## Crystals of space group Imm2 that contain nickel and their longitudinal speed of sound, mean nearest-neighbour distance and shear modulus

The following table holds calculated longitudinal speed of sound, mean nearest-neighbour distance and shear modulus for 13 crystals of space group Imm2 that contain nickel. MACE was used with MACE-MPA-0 for all of them.

```
crystal       longitudinal speed of sound (km/s)  mean nearest-neighbour distance (Å)  shear modulus (GPa)
Co2Ni2RuSi10                                 6.9                               2.3365                 46.0
CoNiRuSi6                                    6.4                               2.3445                 31.4
CoNiPdSi6                                    6.2                               2.3506                 32.1
CoNi3Rh                                      6.1                               2.4721                102.2
Co3NiRh                                      6.0                               2.4545                105.1
Fe2CoNi2                                     5.7                               2.4889                 75.7
NiPtMo                                       5.7                               2.6691                122.3
CoNi2Si3Ge3                                  5.7                               2.3986                 43.5
Co2NiCu                                      5.6                               2.4915                 77.8
NiCuRu                                       5.5                               2.5777                 76.5
CoNi2Cu4                                     5.2                               2.4854                 65.8
FeNiPt                                       5.0                               2.5971                 86.6
ZnCdNiO3                                     4.8                               2.0411                 21.8
```

NiPtMo has the largest mean nearest-neighbour distance, with 2.6691 Å. ZnCdNiO3 has the smallest, with 2.0411 Å. The mean nearest-neighbour distance and the shear modulus tend to rise together. There may be exceptions. Not every pair follows the trend. For NiCuRu, the mean nearest-neighbour distance is 2.5777 Å and the shear modulus is 76.5 GPa. For Co3NiRh, they are 2.4545 Å and 105.1 GPa. So NiCuRu has the larger mean nearest-neighbour distance but the lower shear modulus.